### Computed electron affinity, ionisation energy and minimum direct gap across films with (001) faces

For 7 films with (001) faces, the electron affinity, ionisation energy and minimum direct gap were calculated with PBEsol using VASP, and the results are collected in the following table. All calculations start from structures relaxed earlier with r2SCAN.

```
crystal,crystal structure,film,electron affinity (eV),ionisation energy (eV),minimum direct gap (eV)
Ag4WO4(001),I4/mmm,9.7 Å,3.9,5.32,1.4
InAs(001),Pa-3,3.8 Å,3.7,5.35,1.8
BiS2(001),C2/m,22.0 Å,3.9,5.02,1.4
SiGeO4(001),P2/c,9.3 Å,4.0,7.38,3.4
HfSe2(001),P2_1/c,13.2 Å,4.5,5.41,1.1
NaBF4(001),Cmcm,10.4 Å,1.4,9.23,8.2
RbF(001),rock salt,17.2 Å,0.7,5.75,5.1
```

Where the minimum direct gap is larger, the electron affinity is mostly smaller. Against this trend, SiGeO4(001) has a larger minimum direct gap than Ag4WO4(001) (3.4 eV and 1.4 eV), but an electron affinity that is larger, 4.0 eV as opposed to 3.9 eV. HfSe2(001) has the largest electron affinity in the table, 4.5 eV, and RbF(001) the smallest electron affinity, 0.7 eV.